Crystals that contain manganese: volume per atom and density of states near the Fermi level

The volume per atom and density of states near the Fermi level were calculated for 6 crystals that contain manganese. The method is AM05. The program is Quantum ESPRESSO.

```
crystal     structure  volume per atom (Å³)  DOS within 0.2 eV of the Fermi level (states/eV per atom)
MnNi3      Cu3Au type                10.621                                                       1.26
Mn4N            Pm-3m                 9.957                                                       0.97
Mn3InC          Pm-3m                11.431                                                       0.85
MnPt3      Cu3Au type                14.405                                                       0.82
NbMn2Al       Heusler                12.976                                                       0.78
Li2MnCoP2       P-4m2                13.026                                                       0.52
```

The volume per atom is largest for MnPt3 (14.405 Å³) and smallest for Mn4N (9.957 Å³). Crystals with a higher density of states near the Fermi level mostly have a smaller volume per atom. One exception is MnNi3. It has a higher density of states near the Fermi level than Mn4N (1.26 states/eV per atom against 0.97 states/eV per atom), but a larger volume per atom (10.621 Å³ against 9.957 Å³).